Below are the minimum optical phonon frequency and elastic constant C13 of 6 crystals of space group P4/mmm, all calculated with MACE-MPA-0 in MACE.

\begin{tabular}{lrr}
\hline
crystal & min. optical phonon at Γ (cm⁻¹) & C13 (GPa) \\
\hline
Ba2TaAsO6 & -406.91 & 76.7 \\
BaTi3O6 & -186.34 & 103.6 \\
KLaV2O6 & -186.87 & 135.6 \\
TiZnCo6C2 & 103.07 & 121.8 \\
InAgO & -153.08 & 67.6 \\
Cs2AuAsI6 & -48.56 & 7.8 \\
\hline
\end{tabular}

Of all the crystals here, TiZnCo6C2 has the highest minimum optical phonon frequency (103.07 cm⁻¹) and Ba2TaAsO6 the lowest (-406.91 cm⁻¹). No clear link shows up between the elastic constant C13 and the minimum optical phonon frequency in this set.

You will see some negative values among the phonon frequencies. Those are imaginary frequencies, and they mean the structure isn't stable in this form.